# Crystals of space group P4/mmm: minimum direct gap and formation energy

Below are 13 crystals of space group P4/mmm. For each, minimum direct gap and formation energy were calculated with r2SCAN, using the unnamed code.

<table>
<tr><th>crystal</th><th>minimum direct gap (eV)</th><th>formation energy (eV/atom)</th></tr>
<tr><td>ScPb2SbO6</td><td>2.77</td><td>−2.0058</td></tr>
<tr><td>KLaHf2Se6</td><td>0.92</td><td>−1.5820</td></tr>
<tr><td>Pb4Te2SeS</td><td>0.31</td><td>−0.5303</td></tr>
<tr><td>Sr2GaSbO6</td><td>2.03</td><td>−2.4290</td></tr>
<tr><td>NaCa2Nb3O10</td><td>2.52</td><td>−2.9431</td></tr>
<tr><td>Ba2SrHf3O9</td><td>4.41</td><td>−3.6411</td></tr>
<tr><td>BaZrGa2O6</td><td>2.59</td><td>−2.4605</td></tr>
<tr><td>LiZr2BiO6</td><td>2.88</td><td>−2.6212</td></tr>
<tr><td>Sc3InN4</td><td>0.72</td><td>−1.6009</td></tr>
<tr><td>LaSc2S4Br</td><td>0.98</td><td>−2.1561</td></tr>
<tr><td>Sr2ScNbO6</td><td>1.30</td><td>−3.3559</td></tr>
<tr><td>Cu2ClF</td><td>1.43</td><td>−0.6922</td></tr>
<tr><td>SrCaTe2</td><td>2.07</td><td>−1.9642</td></tr>
</table>

Crystals with a higher formation energy mostly have a smaller minimum direct gap. Compare ScPb2SbO6 and Sr2ScNbO6. For ScPb2SbO6, the formation energy is −2.0058 eV/atom, for Sr2ScNbO6 it is −3.3559 eV/atom. So the formation energy of ScPb2SbO6 is higher. But the minimum direct gap of ScPb2SbO6, 2.77 eV, is larger than that of Sr2ScNbO6, 1.30 eV. Of the crystals in the table, 7 contain oxygen. Mean formation energy of this group: −2.7795 eV/atom. Mean formation energy of the others: −1.4209 eV/atom.